## Electron affinity, ionisation energy and minimum direct gap of films that contain zinc, calculated values

Below are 8 films that contain zinc with their electron affinity, ionisation energy and minimum direct gap. The values were calculated with HSEsol, using VASP. The geometries come from a prior relaxation with PBE.

```
crystal         crystal structure    film  electron affinity (eV)  ionisation energy (eV)  minimum direct gap (eV)
Zn3Se2S(10-10)             P6_3mc   3.4 Å                    3.11                     6.4                      3.3
MgZnO2(11-20)                 R3m   4.9 Å                    3.12                     6.7                      3.7
MgZnSeS(11-20)               P3m1   8.1 Å                    3.28                     6.8                      3.5
ZnCdTe2(11-20)               P3m1   6.8 Å                    3.42                     6.1                      2.6
ZnTe(110)             zinc blende  13.1 Å                    3.44                     5.8                      2.3
Zn2SeS(10-10)              P6_3mc   6.8 Å                    3.79                     6.4                      2.6
ZnHg2Te3(010)                Imm2   6.9 Å                    4.00                     5.6                      1.6
ZnSnAs2(11-20)               P3m1   8.4 Å                    4.39                     5.4                      1.0
```

- MgZnO2(11-20) has the largest minimum direct gap in the table (3.7 eV). The smallest minimum direct gap belongs to ZnSnAs2(11-20) (1.0 eV).
- As a tendency, a higher ionisation energy goes with a larger minimum direct gap.
- An exception is MgZnSeS(11-20): its ionisation energy is higher than that of MgZnO2(11-20) (6.8 eV against 6.7 eV), yet its minimum direct gap is smaller (3.5 eV against 3.7 eV).
- For the 3 crystals that contain sulfur, the minimum direct gap averages 3.1 eV. The remaining crystals average 2.2 eV.